For 9 crystals that contain sulfur, the following table gives the band gap, volume per atom, static permittivity and density as calculated with r2SCAN in the unnamed code.

```
crystal             band gap (eV)  volume per atom (Å³)  static relative permittivity  density (g/cm³)
Th2SeSO2 (P4mm)               1.4                 18.57                          25.3            9.050
AlAgS2 (P6_3/mmc)             2.1                 19.66                           9.4            4.202
AlCuS2 (P6_3/mmc)             1.7                 18.50                           9.2            3.470
SnSeS (I2_12_12_1)            2.0                 30.80                           9.2            4.128
Zn2AlAgSe3S (Cm)              1.8                 22.78                           9.0            4.870
ZrP2S6 (P4_2/m)               1.9                 24.51                           8.8            2.601
Zn2AlAgS4 (I-42m)             2.4                 20.38                           8.3            4.012
Mg8Se3S5 (P3m1)               3.4                 23.99                           6.5            2.559
AgCSN (R3m)                   2.6                 22.71                           6.3            3.034
```

Looking down the static permittivity column, the largest value belongs to Th2SeSO2 (25.3) and the smallest to AgCSN (6.3). The static permittivity and the density mostly go up together in this table: a higher static permittivity usually comes with a higher density. Not all crystals follow this pattern. The static permittivity is higher for AlCuS2 (9.2) than for Zn2AlAgSe3S (9.0), whereas the density of AlCuS2 (3.470 g/cm³) is lower than that of Zn2AlAgSe3S (4.870 g/cm³). These results do not show whether each crystal can be made. Some of them exist only on paper so far.